**Outward shift of the neighbours, defect formation energy and maximum shift of a host atom calculated for point defects in crystals that contain oxygen**

The following table reports calculated outward shift of the neighbours, defect formation energy and maximum shift of a host atom for 10 point defects in crystals that contain oxygen, obtained with MACE-MPA-0 in MACE.

```
crystal     crystal structure                                                                 defect  mean outward shift of neighbours (Å)  defect formation energy (eV)  max. shift of a host atom (Å)
ZnCuO2                   P3m1                      Zn-on-Cu antisite (site 3 of 3), cell of 48 atoms                                 0.018                          -1.8                           0.03
ScInO3               P6_3/mmc                                    Sc-on-In antisite, cell of 30 atoms                                -0.053                          -4.6                           0.05
GeSn3O8                  Pmmm                             Sn vacancy (site 1 of 3), cell of 23 atoms                                 0.053                          11.5                           0.07
BaTiO3                   Amm2  Ba vacancy, +2.4% biaxial strain in the (001) plane, cell of 29 atoms                                 0.059                           8.3                           0.07
ZrTi2Pb3O9               Cmm2                                    Zr-on-Ti antisite, cell of 30 atoms                                 0.160                          -0.3                           0.16
InBO3                    R-3c                                           In vacancy, cell of 39 atoms                                 0.129                           8.6                           0.17
ZnCd3O4                 P-43m                                           Cd vacancy, cell of 31 atoms                                 0.199                           4.1                           0.20
SiGe2SnO8                  P2                             Ge vacancy (site 2 of 2), cell of 23 atoms                                 0.097                          10.3                           0.24
Si2GeSnO8                Cmmm                                           Si vacancy, cell of 23 atoms                                 0.155                          12.9                           0.26
Li2ZrTeO6                  R3                                           Zr vacancy, cell of 39 atoms                                 0.100                          15.2                           2.43
```

The defect formation energy and the maximum shift of a host atom are positively correlated: where the defect formation energy is higher, the maximum shift of a host atom is usually larger too. Comparing the Sn vacancy in GeSn3O8 and the Cd vacancy in ZnCd3O4 shows a deviation from this behaviour, since the Sn vacancy in GeSn3O8 combines a higher defect formation energy (11.5 eV against 4.1 eV) with a maximum shift of a host atom that is smaller (0.07 Å against 0.20 Å). Of all entries, the maximum shift of a host atom is largest for the Zr vacancy in Li2ZrTeO6, at 2.43 Å, and smallest for the Zn-on-Cu antisite in ZnCuO2, at 0.03 Å. All defects considered are neutral, with energies given for atoms exchanged with the pure elements.